## Density and volume per atom of crystals that contain indium

Calculated with PBE in VASP: density and volume per atom for 13 crystals that contain indium. The mean atomic mass column comes from the formula, not from the calculations.

| crystal | structure | density (g/cm³) | volume per atom (Å³) | mean atomic mass (u) |
|---|---|---|---|---|
| Zn2AlGa2InO8 | Cm | 5.651 | 11.33 | 38.57 |
| In2SiGeO7 | Pm | 5.210 | 12.82 | 40.21 |
| HfTiInCuO6 | R3 | 6.855 | 12.13 | 50.07 |
| Al2GaIn3AsP5 | Cm | 4.040 | 23.90 | 58.16 |
| Al2In2As3P | Fmm2 | 4.378 | 25.57 | 67.42 |
| V3In3As8 | Pm | 5.252 | 24.77 | 78.33 |
| In2CuSbS2 | I-4m2 | 5.040 | 26.30 | 79.84 |
| In2TlSbS4 | I-42m | 4.769 | 29.77 | 85.50 |
| Al2In3Sb5 | I-4m2 | 4.947 | 33.81 | 100.72 |
| In4Sb2AsP | P1 | 5.234 | 32.07 | 101.09 |
| Ga3In3Sb5As | Cm | 5.350 | 32.00 | 103.11 |
| AlIn4Sb4As | Imm2 | 5.157 | 33.75 | 104.82 |
| AlIn6Sb7 | Cm | 5.238 | 35.51 | 112.02 |

Crystals with a larger volume per atom mostly have a higher mean atomic mass, with some exceptions. One exception: the volume per atom of Al2In3Sb5 is larger than that of Ga3In3Sb5As, 33.81 Å³ against 32.00 Å³, yet its mean atomic mass, 100.72 u, is lower than 103.11 u. Volume per atom spans from 11.33 Å³ for Zn2AlGa2InO8 to 35.51 Å³ for AlIn6Sb7.

Compared with measurement, PBE usually gives slightly larger volumes and so slightly lower densities.